The values below are calculated, not measured. They give the lattice thermal conductivity at 300 K and Poisson's ratio of 17 crystals of two elements, from PET-MAD-S 1.6+D3(BJ) runs in UPET.

```
crystal    structure  lattice thermal conductivity at 300 K (W/(m K))  Poisson's ratio
AlAs     zinc blende                                             90.8             0.26
CdTe     zinc blende                                              5.4             0.38
GaP         wurtzite                                            107.9             0.24
MgTe        wurtzite                                             12.7             0.35
InP      zinc blende                                             70.5             0.31
AlSb     zinc blende                                             42.6             0.28
SnSe2      CdI2 type                                              5.4             0.28
SrO        rock salt                                             15.1             0.23
SbP5              Cm                                             11.3             0.19
InP         wurtzite                                             65.9             0.31
ZnTe        wurtzite                                             27.9             0.29
SrTe       rock salt                                             10.8             0.24
HfSe2      CdI2 type                                              6.0             0.22
AlP      zinc blende                                            121.0             0.25
AsP5              Cm                                             19.2             0.19
ZnO      zinc blende                                             64.4             0.38
SiC      zinc blende                                            490.8             0.17
```

We see no clear link between the Poisson's ratio and the lattice thermal conductivity at 300 K in these data. The series AlP 0.25, AlAs 0.26, AlSb 0.28 replaces one element by heavier members of its group. The Poisson's ratio rises each time.